Calculated values (PBEsol, GPAW) of the band gaps are tabulated for 13 crystals of space group I-42m that contain oxygen. Relaxation of the structures had been done with PBE in advance. The column of mean atomic mass was obtained from the formula alone.

| crystal | mean atomic mass (u) | band gap (eV) |
|---|---|---|
| LuYIn2O6 | 58.95 | 1.74 |
| CaRu2PbO6 | 54.54 | 0.00 |
| NaScHf2O6 | 52.09 | 3.10 |
| LaLuSc2O6 | 49.98 | 3.42 |
| AgIO4 | 49.79 | 0.32 |
| Zr3HfO8 | 48.35 | 4.07 |
| La2CrO6 | 47.31 | 2.31 |
| SrCaRu2O6 | 42.58 | 0.00 |
| Zr2GeSnO8 | 41.81 | 2.21 |
| LuYAl2O6 | 41.38 | 3.76 |
| LaYAl2O6 | 37.78 | 3.59 |
| KLaTi2O6 | 36.97 | 1.90 |
| MgZn3O4 | 35.56 | 1.19 |

No tendency linking the mean atomic mass to the band gap can be made out from these values.

It should be kept in mind that PBEsol usually gives band gaps smaller than those measured.